Minimum direct gaps for a set of crystals that contain zirconium

The minimum direct gaps of 10 crystals that contain zirconium were calculated with VASP at the SCAN level and are collected in the table. The geometries used here come from an earlier relaxation with r2SCAN. Note on the columns: the mean atomic mass is taken from the formula, not calculated.

```
crystal             mean atomic mass (u)  minimum direct gap (eV)
ZrGeO4 (R-3m)                         38                     5.13
ZrO2 (I4_1/amd)                       41                     4.68
ZrHfO4 (Pc)                           56                     4.67
ZrTiO4 (P2_1/m)                       34                     4.00
NaLaZr2O6 (P4/mmm)                    44                     3.89
ZrSnPb2O6 (P4mm)                      72                     2.84
Ba2ZrTiO6 (Fm-3m)                     51                     2.81
ZrTiSnPbO6 (Imm2)                     56                     2.49
ZrTiPb2O6 (P4/mmm)                    65                     2.04
Zr3Ni3Sb4 (I-43d)                     94                     0.69
```

- On the whole, the minimum direct gap is smaller where the mean atomic mass is higher.
- The tendency does not hold for ZrO2 against ZrTiO4: the mean atomic mass is higher for ZrO2 (41 u against 34 u), whereas its minimum direct gap is larger (4.68 eV against 4.00 eV).
- The largest minimum direct gap belongs to ZrGeO4 (5.13 eV), the smallest minimum direct gap to Zr3Ni3Sb4 (0.69 eV).